Band gap, electron affinity and ionisation energy calculated for films that contain selenium

The table below gives the band gap, electron affinity and ionisation energy for 14 films that contain selenium. All values were obtained from LDA calculations carried out in SIESTA 5.4.2. The crystal structures used in these calculations had been relaxed beforehand with PBE.

\begin{tabular}{lrrrrr}
\hline
crystal & crystal structure & film & band gap (eV) & electron affinity (eV) & ionisation energy (eV) \\
\hline
ZrCdSeC(11-20) & P3m1 & 6.0 Å & 1.2 & 2.4 & 3.56 \\
Pb6Te2SeS3(110) & P2/m & 11.5 Å & 0.4 & 4.3 & 4.78 \\
NaBiSe2(001) & Fd-3m & 6.0 Å & 1.7 & 3.5 & 5.17 \\
K2Au2GeSe4(010) & Fddd & 14.0 Å & 1.3 & 4.0 & 5.31 \\
Cd2HgTe2Se(010) & Imm2 & 6.9 Å & 1.2 & 4.2 & 5.37 \\
Ga2Se3(010) & Cc & 12.0 Å & 1.2 & 4.4 & 5.56 \\
AlInCu2Se4(11-20) & P-3m1 & 7.9 Å & 1.6 & 4.2 & 5.77 \\
Zn4CdSe5(100) & I-4m2 & 8.2 Å & 1.7 & 4.1 & 5.85 \\
GaCuSe2(110) & I-42d & 4.0 Å & 1.9 & 4.0 & 5.88 \\
Li3PSe2S2(100) & P-42\_1m & 12.3 Å & 2.0 & 3.9 & 5.90 \\
GeSe2(110) & I-42d & 6.4 Å & 1.4 & 4.5 & 5.92 \\
ZnSe(10-10) & wurtzite & 7.0 Å & 1.9 & 4.0 & 5.93 \\
Zn3Se2S(11-20) & P3m1 & 6.0 Å & 2.2 & 3.9 & 6.12 \\
Zn3Cd2SeS4(11-20) & R3m & 8.0 Å & 2.1 & 4.3 & 6.33 \\
\hline
\end{tabular}

For the majority of entries, a crystal whose ionisation energy is higher than that of another also has a larger band gap. Comparing Ga2Se3(010) and NaBiSe2(001) shows a deviation from this behaviour, since Ga2Se3(010) combines a higher ionisation energy (5.56 eV against 5.17 eV) with a band gap that is smaller (1.2 eV against 1.7 eV). The largest band gap in the table belongs to Zn3Se2S(11-20) (2.2 eV) and the smallest band gap to Pb6Te2SeS3(110) (0.4 eV).